Calculations with PET-OMat-S in UPET 0.3.1 supplied the surface energy and mean nearest-neighbour distance of the 11 films with (10-10) faces shown in the table.

| crystal | crystal structure | film | surface energy (J/m²) | mean nearest-neighbour distance (Å) |
|---|---|---|---|---|
| LaY(10-10) | R-3m | 7.4 Å | 0.8 | 3.464 |
| CoAg(10-10) | R-3m | 3.9 Å | 1.1 | 2.495 |
| RuRe(10-10) | P-3m1 | 7.1 Å | 2.8 | 2.642 |
| FeGe(10-10) | P6/mmm | 11.5 Å | 1.2 | 2.435 |
| AlP(10-10) | wurtzite | 13.5 Å | 0.8 | 2.347 |
| Ru(10-10) | hcp | 14.1 Å | 2.8 | 2.640 |
| TaAl(10-10) | R-3m | 6.7 Å | 1.7 | 2.785 |
| Ta2VC3(10-10) | P-3m1 | 8.1 Å | 3.0 | 2.047 |
| TaW6(10-10) | R-3 | 6.8 Å | 3.3 | 2.651 |
| MnCo(10-10) | R-3m | 4.9 Å | 2.7 | 2.397 |
| Nb2C(10-10) | CdI2 type | 13.6 Å | 2.8 | 2.176 |

The mean nearest-neighbour distance is largest for LaY(10-10), with 3.464 Å, and smallest for Ta2VC3(10-10), with 2.047 Å. The surface energy does not follow the mean nearest-neighbour distance in any evident manner here.